Calculated volume per atom, minimum direct gap and effective electron mass for a set of crystals of three elements

The table below lists the volume per atom, minimum direct gap and effective electron mass of 11 crystals of three elements. All values were calculated with r2SCAN in the unnamed code.

```json
[
  {"crystal": "ZnGeO2 (P3m1)", "volume per atom (Å³)": 15.21, "minimum direct gap (eV)": 0.45, "electron mass (mₑ)": 0.335},
  {"crystal": "GaAl3N4 (P-43m)", "volume per atom (Å³)": 10.66, "minimum direct gap (eV)": 4.01, "electron mass (mₑ)": 0.455},
  {"crystal": "RbHO (Cmcm)", "volume per atom (Å³)": 16.88, "minimum direct gap (eV)": 3.88, "electron mass (mₑ)": 0.449},
  {"crystal": "AgTcO4 (I4_1/a)", "volume per atom (Å³)": 13.53, "minimum direct gap (eV)": 1.91, "electron mass (mₑ)": 1.158},
  {"crystal": "Mg2TaN3 (C2/m)", "volume per atom (Å³)": 10.39, "minimum direct gap (eV)": 1.92, "electron mass (mₑ)": 0.412},
  {"crystal": "CaZn3O4 (R3m)", "volume per atom (Å³)": 13.06, "minimum direct gap (eV)": 1.48, "electron mass (mₑ)": 0.252},
  {"crystal": "LuBiO4 (C2/c)", "volume per atom (Å³)": 12.72, "minimum direct gap (eV)": 1.06, "electron mass (mₑ)": 0.291},
  {"crystal": "Na2HCl (R-3m)", "volume per atom (Å³)": 18.42, "minimum direct gap (eV)": 4.70, "electron mass (mₑ)": 0.536},
  {"crystal": "BaTiO3 (cubic perovskite)", "volume per atom (Å³)": 12.74, "minimum direct gap (eV)": 2.28, "electron mass (mₑ)": 0.635},
  {"crystal": "SrMgO4 (I422)", "volume per atom (Å³)": 11.57, "minimum direct gap (eV)": 3.49, "electron mass (mₑ)": 0.873},
  {"crystal": "Ga2BP3 (Imm2)", "volume per atom (Å³)": 17.06, "minimum direct gap (eV)": 1.43, "electron mass (mₑ)": 0.336}
]
```

The volume per atom does not follow the effective electron mass in any recognizable way across the crystals listed. The values of the volume per atom span the interval between 10.39 Å³, found for Mg2TaN3, and 18.42 Å³, found for Na2HCl.